## Computed maximum gap near the Fermi level and maximum atomic spin moment of point defects in crystals that contain oxygen

The maximum gap near the Fermi level and maximum atomic spin moment of 8 point defects in crystals that contain oxygen, calculated at the r2SCAN+D3(BJ) level with the unnamed plane-wave code, are listed in the table.

| crystal | crystal structure | defect | max. gap near the Fermi level (eV) | max. spin moment of an atom (μB) |
|---|---|---|---|---|
| SnO2 | rutile | 25% Na | 1.1 | 0.8 |
| TiO2 | I4_1/amd | Ag-doped, cell of 30 atoms | 1.2 | 0.4 |
| AgCNO | Cmcm | N vacancy, cell of 31 atoms | 1.7 | 0.1 |
| BaTiO3 | Amm2 | Mo-doped, cell of 40 atoms | 1.6 | 1.0 |
| Ba2TiSnO6 | Fm-3m | Ba vacancy, cell of 29 atoms | 3.2 | 0.2 |
| Cu2SO4 | Fddd | S-on-Cu antisite, cell of 28 atoms | 1.4 | 0.4 |
| Y2O3 | P-3m1 | Cd-doped, cell of 45 atoms | 4.4 | 0.1 |
| MgZnO2 | P3m1 | Zn vacancy, +2% biaxial strain in the (0001) plane, cell of 35 atoms | 2.4 | 0.3 |

- With 4.4 eV, the maximum gap near the Fermi level of Cd-doped Y2O3 is the largest in the set. The smallest maximum gap near the Fermi level, 1.1 eV, is calculated for SnO2 with 25% Na.
- As a general tendency, crystals whose maximum gap near the Fermi level is larger have a smaller maximum atomic spin moment.
- This tendency is not followed by Mo-doped BaTiO3 and Ag-doped TiO2. Although the maximum gap near the Fermi level of Mo-doped BaTiO3 is larger (1.6 eV against 1.2 eV), its maximum atomic spin moment of 1.0 μB is larger than the 0.4 μB of Ag-doped TiO2.